Crystals of space group I4/mmm that contain phosphorus: elastic constant C33, elastic constant C13, elastic constant C11 and lattice parameter a

The table lists the elastic constant C33, elastic constant C13, elastic constant C11 and lattice parameter a of 7 crystals of space group I4/mmm that contain phosphorus. We calculate all values with PET-MAD-S 1.6 in UPET 0.3.1.

<table>
<tr><th>crystal</th><th>C33 (GPa)</th><th>C13 (GPa)</th><th>C11 (GPa)</th><th>a (Å)</th></tr>
<tr><td>Pb4P</td><td>33.94</td><td>20</td><td>60.40</td><td>3.6248</td></tr>
<tr><td>BaGe2P2</td><td>61.31</td><td>25</td><td>63.28</td><td>4.7161</td></tr>
<tr><td>BaSn2P2</td><td>68.09</td><td>17</td><td>70.34</td><td>5.1618</td></tr>
<tr><td>Sr2ZnP2</td><td>96.45</td><td>8</td><td>79.94</td><td>4.3989</td></tr>
<tr><td>In3AsP2</td><td>150.29</td><td>34</td><td>123.99</td><td>3.9325</td></tr>
<tr><td>YSc2InP4</td><td>178.71</td><td>42</td><td>199.67</td><td>5.4854</td></tr>
<tr><td>TaNb2P3</td><td>180.71</td><td>97</td><td>249.26</td><td>3.5436</td></tr>
</table>

YSc2InP4 has the largest lattice parameter a in the table (5.4854 Å), and TaNb2P3 has the smallest lattice parameter a (3.5436 Å). For this set of crystals, knowing the lattice parameter a tells us little about the elastic constant C13.